The entries in the table are the volume per atom and bulk modulus of 6 crystals of two elements, computed with vdW-DF-cx+U in VASP.

| crystal | structure | volume per atom (Å³) | bulk modulus (GPa) |
|---|---|---|---|
| FeAs2 | Pnnm | 14.9 | 139 |
| OsAs2 | Pnnm | 17.1 | 180 |
| CeO2 | fluorite | 13.5 | 197 |
| ZrO2 | fluorite | 10.9 | 252 |
| VO2 | fluorite | 8.9 | 260 |
| HfO2 | fluorite | 10.6 | 269 |

There is a general tendency in the table for the bulk modulus to be lower when the volume per atom is larger. OsAs2 and FeAs2 show that the rule can fail. The volume per atom is larger for OsAs2 (17.1 Å³) than for FeAs2 (14.9 Å³), whereas the bulk modulus is higher for OsAs2 (180 GPa) than for FeAs2 (139 GPa). Of the crystals listed, OsAs2 has the largest volume per atom, 17.1 Å³, and VO2 the smallest, 8.9 Å³.